# Calculated volume per atom, density of states near the Fermi level and Fermi velocity for crystals of space group P-3m1

The table lists volume per atom, density of states near the Fermi level and Fermi velocity for 6 crystals of space group P-3m1, calculated with vdW-DF-cx in VASP. Unlike the other columns, the mean atomic mass is taken from the formula.

\begin{tabular}{lrrrr}
\hline
crystal & volume per atom (Å³) & DOS within 0.2 eV of the Fermi level (states/eV per atom) & mean atomic mass (u) & mean Fermi velocity (×10⁵ m/s) \\
\hline
Al2PN & 11.752 & 0.3 & 24.7 & 9.81 \\
Ga2PN & 13.025 & 0.3 & 46.1 & 9.17 \\
In2PN & 16.672 & 0.4 & 68.7 & 6.91 \\
CrAuTe2 & 22.865 & 0.4 & 126.0 & 5.21 \\
CrAgTe2 & 23.085 & 0.3 & 103.8 & 4.11 \\
CrCuTe2 & 20.802 & 0.3 & 92.7 & 4.17 \\
\hline
\end{tabular}

A larger volume per atom tends to go with a higher mean atomic mass, with some exceptions. Compared with CrAuTe2, CrAgTe2 has the larger volume per atom (23.085 Å³ against 22.865 Å³), yet its mean atomic mass of 103.8 u is lower than the 126.0 u of CrAuTe2. Averaged over the 3 crystals that contain tellurium, the volume per atom is 22.251 Å³. Over the others it is 13.816 Å³. The volume per atom is largest for CrAgTe2 (23.085 Å³) and smallest for Al2PN (11.752 Å³).